### Point defects in crystals that contain zirconium: outward shift of the neighbours, defect formation energy and maximum shift of a host atom

Listed here are 11 point defects in crystals that contain zirconium together with their outward shift of the neighbours, defect formation energy and maximum shift of a host atom, each obtained from a MACE-MPA-0 calculation in MACE.

```
crystal,crystal structure,defect,mean outward shift of neighbours (Å),defect formation energy (eV),max. shift of a host atom (Å)
ZrTaC2,P4/mmm,"Ta-on-Zr antisite, cell of 32 atoms",0.0,0.3,0.049
Zr3NbC4,R-3m,"Nb-on-Zr antisite (site 2 of 2), cell of 32 atoms",0.0,0.6,0.044
Zr2HfTiO8,Immm,"Hf-on-Zr antisite, cell of 36 atoms",0.0,-0.7,0.033
Zr3Sn,Pm-3n,"Sn vacancy, cell of 31 atoms",0.0,2.3,0.019
ZrTi2N3,P-3m1,"N vacancy (next to 3 Ti and 3 Zr), cell of 23 atoms",0.0,2.8,0.069
ZrNi2,cubic Laves,"Zr-on-Ni antisite, cell of 24 atoms",0.1,2.5,0.132
Zr3TiC4,Pm-3m,"Zr vacancy, cell of 31 atoms",0.1,8.3,0.088
ZrNbCN,P4/mmm,"C vacancy, cell of 31 atoms",0.1,1.0,0.102
ZrHf4N5,R-3m,"Hf vacancy (site 1 of 2), cell of 39 atoms",0.1,2.4,0.094
Sr2Zr7O16,R-3,"O vacancy (site 1 of 4), cell of 24 atoms",0.2,6.4,0.208
ZrHf3O8,P-4m2,"Hf vacancy (site 2 of 2), cell of 47 atoms",0.4,16.0,0.362
```

The maximum shift of a host atom ranges from 0.019 Å for the Sn vacancy in Zr3Sn to 0.362 Å for the Hf vacancy in ZrHf3O8. Crystals with a larger outward shift of the neighbours mostly also have a larger maximum shift of a host atom. The 3 crystals that contain oxygen have a mean maximum shift of a host atom of 0.201 Å, and the others one of 0.075 Å. The defects are neutral, and their energies are given for atoms exchanged with the pure elements.